The table below lists the work function, density of states near the Fermi level and surface energy of 12 films with (100) faces that contain silicon, calculated with LDA in GPAW.

| crystal | crystal structure | film | work function (eV) | DOS within 0.2 eV of the Fermi level (states/eV per atom) | surface energy (J/m²) |
|---|---|---|---|---|---|
| NaAlSi(100) | P4/nmm | 10.2 Å | 3.78 | 0.170 | 0.754 |
| TiSi(100) | Cmmm | 7.2 Å | 4.16 | 0.686 | 1.843 |
| ZrVSi2(100) | Pmn2_1 | 3.7 Å | 4.28 | 0.877 | 2.220 |
| ZrTiSi3Ge(100) | C2 | 6.5 Å | 4.32 | 0.577 | 1.892 |
| ZrPtSi2(100) | Pmn2_1 | 8.1 Å | 4.35 | 0.365 | 1.471 |
| WMoSi4(100) | Cmmm | 4.5 Å | 4.52 | 0.747 | 2.524 |
| MgAl2InSi2(100) | Pmn2_1 | 4.0 Å | 4.57 | 0.501 | 0.853 |
| Ti2Ni2SiGe(100) | Pmn2_1 | 5.5 Å | 4.78 | 1.233 | 2.791 |
| Pt2SiGe(100) | Pmn2_1 | 5.4 Å | 5.01 | 0.426 | 1.632 |
| Si2GeC(100) | Pmn2_1 | 5.0 Å | 5.04 | 0.446 | 1.523 |
| NiPtSi2(100) | Pmn2_1 | 3.5 Å | 5.12 | 0.745 | 1.749 |
| Co3Ni2Si10(100) | C2/m | 10.8 Å | 5.14 | 0.370 | 2.228 |

Ti2Ni2SiGe(100) shows the highest surface energy in the set, 2.791 J/m², while the lowest surface energy, 0.754 J/m², is found for NaAlSi(100). In the majority of cases, the crystals of higher density of states near the Fermi level are also those of higher surface energy. An exception is NiPtSi2(100). Its density of states near the Fermi level (0.745 states/eV per atom) is higher than that of Co3Ni2Si10(100) (0.370 states/eV per atom), yet its surface energy, 1.749 J/m², is lower than the 2.228 J/m² of Co3Ni2Si10(100). MgAl2InSi2(100) and Pt2SiGe(100) likewise do not follow the tendency. MgAl2InSi2(100) shows the higher density of states near the Fermi level, 0.501 states/eV per atom compared with 0.426 states/eV per atom for Pt2SiGe(100), but its surface energy, 0.853 J/m², is lower than the 1.632 J/m² of Pt2SiGe(100).